## Calculated values of density and mean nearest-neighbour distance, crystals of four elements

The table lists the density and mean nearest-neighbour distance of 17 crystals of four elements, calculated with PET-OMAD-S in UPET 0.3.1. The column for mean atomic mass is derived from the formula of each crystal and involves no calculation.

```
crystal             density (g/cm³)  mean nearest-neighbour distance (Å)  mean atomic mass (u)
MgCdC2O6 (R-3)                 4.14                                 1.47                 25.67
InB7As3P5 (Cm)                 4.30                                 2.01                 35.63
Sc2Ga2InN5 (C2/m)              6.37                                 2.15                 41.42
CsLaSi2O6 (P4/mmm)             6.54                                 2.02                 42.40
Al4SbAsP2 (Pmm2)               3.31                                 2.43                 45.82
Ti3TaNb2C6 (P2/m)              7.71                                 2.16                 48.54
NaLiTa2O6 (R3)                 7.15                                 1.99                 48.78
GaBSbP (P3m1)                  5.13                                 2.14                 58.32
YInSb2N4 (Pmm2)                7.23                                 2.25                 62.91
TiTa2NbN4 (I-4m2)             11.32                                 2.16                 69.84
Ni3PdSi2Sn2 (Pm)               7.96                                 2.36                 72.01
Zr3Hf2TaN6 (P3m1)             10.91                                 2.23                 74.64
TaNbCN (Cm)                   11.37                                 2.22                 74.97
ZnCd2HgS4 (P3m1)               5.48                                 2.45                 77.38
Cd6Te2SeS3 (P31m)              5.41                                 2.58                 92.07
La2Sc2SiPb (I4mm)              6.28                                 3.00                100.50
AlGaIn2Sb4 (R3m)               5.33                                 2.71                101.67
```

The mean atomic mass mostly increases along with the mean nearest-neighbour distance, with some exceptions. One exception is Al4SbAsP2 compared with TiTa2NbN4. Its mean nearest-neighbour distance of 2.43 Å exceeds the 2.16 Å of TiTa2NbN4, while its mean atomic mass of 45.82 u is lower than the 69.84 u of TiTa2NbN4. For Al4SbAsP2 and ZnCd2HgS4, the mean nearest-neighbour distance hardly differs (2.43 Å against 2.45 Å), whereas the mean atomic mass differs markedly (45.82 u against 77.38 u).